## Table: formation energy, maximum zone-centre phonon frequency without LO shift and transverse speed of sound of crystals of space group P2_1/c

Below are formation energy, maximum zone-centre phonon frequency without LO shift and transverse speed of sound of 10 crystals of space group P2_1/c. All values come from PET-OMat-S calculations run in UPET.

```
crystal   formation energy (eV/atom)  max. phonon at Γ, no LO shift (cm⁻¹)  transverse speed of sound (km/s)
CrCoTe4                       -0.153                                 315.3                              2.68
TiNbS4                        -1.011                                 401.9                              3.56
CoAgAs4                       -0.014                                 270.5                              2.44
SrGa2As2                      -0.604                                 252.1                              2.21
CoAuTe4                       -0.107                                 192.1                              1.48
ZnCuS4                        -0.225                                 493.2                              2.44
SrVAs2                        -0.577                                 339.1                              1.42
MgNiTe4                       -0.321                                 239.4                              1.87
K2SnI6                        -0.991                                 152.7                              0.69
MnRhS4                        -0.529                                 405.8                              4.74
```

CoAgAs4 has the highest formation energy (-0.014 eV/atom), TiNbS4 the lowest (-1.011 eV/atom). This table shows no consistent relation between the formation energy and the transverse speed of sound. The 3 crystals that contain cobalt have a mean formation energy of -0.091 eV/atom. The others average -0.608 eV/atom.